**Data brief on crystals that contain lithium: bulk modulus, elastic constant C11 and elastic constant C13**

The table lists 10 crystals that contain lithium with their bulk modulus, elastic constant C11 and elastic constant C13. I calculated all values with PET-MAD-S 1.6 in UPET.

| crystal | bulk modulus (GPa) | C11 (GPa) | C13 (GPa) |
|---|---|---|---|
| Na3Li3Bi2 (P3m1) | 19.04 | 42 | 1.48 |
| Li2La (P6/mmm) | 18.50 | 30 | 10.13 |
| Li2Ag (P6/mmm) | 32.55 | 46 | 13.75 |
| Li7Au2N3 (R-3m) | 70.86 | 120 | 17.07 |
| Na2LiBr2Cl (P3m1) | 25.45 | 38 | 17.50 |
| LiY6Al (P-6m2) | 38.63 | 66 | 19.77 |
| LiCuCl2 (P4/mmm) | 51.10 | 76 | 39.22 |
| NaLiV2O4 (P-3m1) | 167.47 | 403 | 44.67 |
| LiCu2SbS4 (I-42m) | 56.69 | 73 | 48.66 |
| LiTa2SbN4 (I-4m2) | 206.87 | 449 | 58.68 |

I see a tendency for a higher elastic constant C13 to go with a higher bulk modulus. It is not without exceptions. LiY6Al and Li7Au2N3 do not fit the tendency. With 19.77 GPa against 17.07 GPa, LiY6Al has the higher elastic constant C13, while its bulk modulus of 38.63 GPa is lower than the 70.86 GPa of Li7Au2N3.